## Values of formation energy, band gap, volume per atom and effective electron mass calculated for crystals that contain antimony

The table lists the formation energy, band gap, volume per atom and effective electron mass of 6 crystals that contain antimony, calculated with PBE in GPAW.

```
crystal        structure  formation energy (eV/atom)  band gap (eV)  volume per atom (Å³)  electron mass (mₑ)
K2NaAu3Sb2          R-3m                     -0.4015          0.881                  30.4                0.28
Fe2SbAsS2             Pc                     -0.3856          0.633                  15.7                0.98
AlGa3SbP3            R3m                     -0.3370          0.540                  23.2                0.10
Al2SbAs             Pmm2                     -0.3043          0.672                  26.7                0.15
Al3In3SbAs2P3       P31m                     -0.2899          0.315                  25.8                0.08
Al2GaSb2P             Cm                     -0.2716          0.747                  26.7                0.22
```

The smallest band gap, 0.315 eV, belongs to Al3In3SbAs2P3, and the largest, 0.881 eV, to K2NaAu3Sb2. Crystals with a larger band gap tend to have a larger volume per atom as well.

Fe2SbAsS2 is an exception: its band gap is larger than that of Al3In3SbAs2P3 (0.633 eV against 0.315 eV), yet its volume per atom is smaller (15.7 Å³ against 25.8 Å³). Splitting the table into the 3 crystals that contain phosphorus and the rest gives a mean band gap of 0.534 eV for the first group and 0.729 eV for the second. These calculations say nothing about whether each crystal can be made. Some of them exist only on paper.